# Table of mean nearest-neighbour distance and density of states near the Fermi level for films with (110) faces

The data cover 11 films with (110) faces. Their mean nearest-neighbour distance and density of states near the Fermi level were computed in SIESTA at the RPBE level.

| crystal | crystal structure | film | mean nearest-neighbour distance (Å) | DOS within 0.2 eV of the Fermi level (states/eV per atom) |
|---|---|---|---|---|
| LaYMg2Ag4(110) | – | 10 Å, Y at the surface | 3.06 | 0.75 |
| CaLaMg2Ag4(110) | – | 10 Å, Ca at the surface | 2.97 | 0.62 |
| Al3Ni5Sn2(110) | – | 10 Å, Sn at the surface | 2.48 | 0.60 |
| Li5Ga6Ru5Ge4(110) | – | 11 Å, Ge at the surface | 2.60 | 0.55 |
| Li5Ga6In4Ru5(110) | – | 11 Å, In at the surface | 2.62 | 0.54 |
| AlNi(110) | – | 10 Å, Al at the surface | 2.47 | 0.52 |
| LiGa2Ru(110) | – | 11 Å, Ga at the surface | 2.60 | 0.48 |
| WMoSi4(110) | C2/m | 8.9 Å | 2.57 | 0.48 |
| SrHg(110) | CsCl type | 5.7 Å | 3.30 | 0.44 |
| CrAu4(110) | I4/m | 9.2 Å | 2.86 | 0.43 |
| LaMg2Ag4Pb(110) | – | 10 Å, Pb at the surface | 3.03 | 0.29 |

LaYMg2Ag4(110) has the highest density of states near the Fermi level, with 0.75 states/eV per atom. LaMg2Ag4Pb(110) has the lowest, with 0.29 states/eV per atom. Knowing the mean nearest-neighbour distance of a crystal here gives no clear hint about its density of states near the Fermi level. The mean nearest-neighbour distance is almost equal for LaYMg2Ag4(110) (3.06 Å) and LaMg2Ag4Pb(110) (3.03 Å). The density of states near the Fermi level is 0.75 states/eV per atom for LaYMg2Ag4(110) and 0.29 states/eV per atom for LaMg2Ag4Pb(110).